The table lists the band gaps of 8 crystals of space group P3m1, calculated with revPBE+D3(BJ) in GPAW. All crystal structures had first been relaxed with PBEsol. Only the mean atomic mass is taken from the formula. The calculations do not supply it.

```
crystal     mean atomic mass (u)  band gap (eV)
MgZn2CdS4                  49.46          1.871
GaAlN2                     31.18          2.998
MgZn2CdO4                  41.43          0.396
Ga2InAsN2                  59.53          0.000
MgZn2CdSe4                 72.92          1.196
In3SbAsN                   92.52          0.000
MgZnO2                     30.42          1.881
Ga2InSb2As                 95.45          0.000
```

Across MgZn2CdO4 0.396 eV, MgZn2CdS4 1.871 eV, MgZn2CdSe4 1.196 eV, where one element moves down its group, the band gap shows no steady trend. Where the band gap is larger, the mean atomic mass tends to be lower. MgZn2CdS4 and MgZn2CdO4 go against it. Although the band gap of MgZn2CdS4 (1.871 eV) is larger than that of MgZn2CdO4 (0.396 eV), its mean atomic mass (49.46 u) is higher than the 41.43 u of MgZn2CdO4.